**Computed values of ionisation energy, electron affinity and band gap: films that contain lithium**

Values of ionisation energy, electron affinity and band gap are given for 18 films that contain lithium. All were calculated with HSE06@PBE in GPAW. The crystal structures were relaxed beforehand with r2SCAN.

```
crystal          crystal structure    film  ionisation energy (eV)  electron affinity (eV)  band gap (eV)
Li2SO4(100)                 P2_1/c   8.1 Å                     8.5                   0.902          7.572
LiBr(001)                rock salt  16.5 Å                     7.4                   1.400          5.989
Li2GeO3(100)                Cmc2_1   4.8 Å                     7.3                   1.825          5.514
CaLi2SiO4(100)               I-42m   5.0 Å                     7.9                   2.670          5.204
Na5LiC6(010)                  Imm2  12.1 Å                     5.6                   0.964          4.657
LiC(100)                      Immm  10.9 Å                     6.9                   2.272          4.636
LiHC2O2(010)                   P-1   9.4 Å                     7.3                   2.753          4.497
Li2O(111)             antifluorite  13.2 Å                     5.2                   0.887          4.323
Li2S(110)             antifluorite   6.0 Å                     6.1                   1.937          4.123
Li3Al2GaO6(010)               C2/m   4.3 Å                     6.7                   2.615          4.104
Li2Se(110)            antifluorite  12.8 Å                     5.8                   1.827          4.000
LiGaSe2(110)                 I-42d   6.2 Å                     6.5                   3.198          3.331
LiInO2(110)               I4_1/amd   6.1 Å                     6.7                   3.559          3.116
CsLiS(11-20)              P6_3/mmc   8.5 Å                     4.3                   1.329          3.000
Li4HN(110)                  I4_1/a   8.5 Å                     4.3                   1.379          2.884
LiMgAs(110)           half-Heusler   6.6 Å                     5.0                   3.113          1.878
CaLiN(010)                    Pnma   5.4 Å                     4.0                   2.529          1.490
Li9Bi2Sb(001)                 Immm  21.0 Å                     4.2                   3.098          1.103
```

Crystals with a higher ionisation energy tend to have a larger band gap. Against the trend, LiInO2(110), although its ionisation energy (6.7 eV) is higher than that of Li2O(111) (5.2 eV), has a band gap of 3.116 eV, which is smaller than the 4.323 eV of Li2O(111). Mean band gap: 4.904 eV for the 7 crystals that contain oxygen, 3.372 eV for the rest.